Calculation of minimum direct gap and effective electron mass for crystals that contain oxygen

For 21 crystals that contain oxygen, the minimum direct gap and effective electron mass were calculated with LDA using SIESTA 5.4.2, and the values are given below. The values of mean atomic mass were obtained from the formula, not from the calculations.

| crystal | mean atomic mass (u) | minimum direct gap (eV) | electron mass (mₑ) |
|---|---|---|---|
| SnO2 (P4_2/nmc) | 50.24 | 0.809 | 0.144 |
| GaAu2BiO4 (P-3m1) | 92.08 | 1.044 | 0.450 |
| Zn3GaInO6 (R3m) | 43.33 | 1.248 | 0.197 |
| K2TaNbO6 (Fm-3m) | 44.80 | 1.679 | 0.363 |
| LiAsO2 (P3m1) | 28.46 | 2.024 | 1.005 |
| MgGe2O4 (Imma) | 33.37 | 2.186 | 0.538 |
| MgZnMo2O8 (P2) | 34.13 | 2.321 | 1.377 |
| BaO (NiAs type) | 76.66 | 2.337 | 0.490 |
| MgGa4CdO8 (F-43m) | 38.83 | 2.423 | 0.245 |
| PbZrO3 (P4mm) | 69.28 | 2.501 | 0.310 |
| KSbO3 (R-3) | 41.77 | 2.855 | 0.442 |
| SiGeSnO6 (P2) | 35.05 | 2.912 | 0.485 |
| KGaGeO4 (P6_3) | 35.06 | 3.278 | 0.387 |
| Hf2SiSnO8 (I-4m2) | 52.65 | 3.443 | 0.593 |
| Zr2HfTiO8 (Pm) | 44.73 | 3.592 | 1.032 |
| NbGaO4 (C2/m) | 37.77 | 3.696 | 1.572 |
| BaW2PbO8 (I-4) | 70.02 | 3.715 | 1.148 |
| Li7NbO6 (R3) | 16.96 | 3.990 | 2.411 |
| ZrHfO4 (Pban) | 55.62 | 4.173 | 0.798 |
| LiHO (P4/nmm) | 7.98 | 4.182 | 0.665 |
| Sc3GaO6 (R3) | 30.06 | 4.396 | 1.686 |

A tendency is seen for the minimum direct gap to rise with the effective electron mass: a larger effective electron mass mostly goes with a larger minimum direct gap. An exception is found in LiAsO2 and KGaGeO4: the effective electron mass of LiAsO2 is larger (1.005 mₑ against 0.387 mₑ), yet its minimum direct gap is smaller (2.024 eV against 3.278 eV). A deviation of the same kind is observed for MgZnMo2O8 relative to Hf2SiSnO8. The effective electron mass of MgZnMo2O8 is larger, at 1.377 mₑ against 0.593 mₑ, but a smaller minimum direct gap is obtained for it (2.321 eV against 3.443 eV). Among the crystals, 3 contain hafnium. Their mean minimum direct gap is 3.736 eV, against 2.644 eV for the remainder.